Here we compare 13 films that contain phosphorus. We calculate their mean nearest-neighbour distance, ionisation energy, electron affinity and surface energy with PBE, using VASP 6.6.1.

```
crystal            crystal structure   film  mean nearest-neighbour distance (Å)  ionisation energy (eV)  electron affinity (eV)  surface energy (J/m²)
AlIn2P3(11-20)                  P3m1  4.1 Å                                 2.41                    5.63                     3.6                  0.505
Al4As3P(010)                      Cm  6.0 Å                                 2.41                    5.40                     5.1                  0.792
GaInAsP(11-20)                  P3m1  4.1 Å                                 2.40                    5.53                     3.6                  0.405
AlGa2In2P5(11-20)                R3m  4.0 Å                                 2.37                    5.63                     3.7                  0.505
AlGaTlP3(010)                   Imm2  8.0 Å                                 2.41                    5.17                     4.0                  0.625
In5As2P2N(11-20)                 R3m  8.3 Å                                 2.45                    5.14                     4.4                  0.361
Al2GaP3(010)                    Imm2  5.8 Å                                 2.36                    5.55                     5.0                  0.970
K3P(10-11)                  P6_3/mmc  8.9 Å                                 3.33                    2.15                     2.1                  0.232
AlIn4SbP4(010)                    Cm  6.3 Å                                 2.52                    5.15                     4.5                  0.574
AlIn4P5(100)                    Imm2  8.3 Å                                 2.48                    5.35                     3.9                  0.617
ZnP2(001)                     P2_1/c  7.4 Å                                 2.21                    4.89                     4.8                  0.678
In3AsPN(010)                      Cm  8.1 Å                                 2.30                    5.12                     4.3                  0.507
B2SbP(11-20)                    P3m1  3.5 Å                                 1.94                    5.11                     4.4                  0.673
```

Compare AlIn2P3(11-20) and Al2GaP3(010). Their ionisation energy nearly matches (5.63 eV, 5.55 eV), while the electron affinity clearly differs (3.6 eV, 5.0 eV). In this table, the ionisation energy and the electron affinity show no clear relation.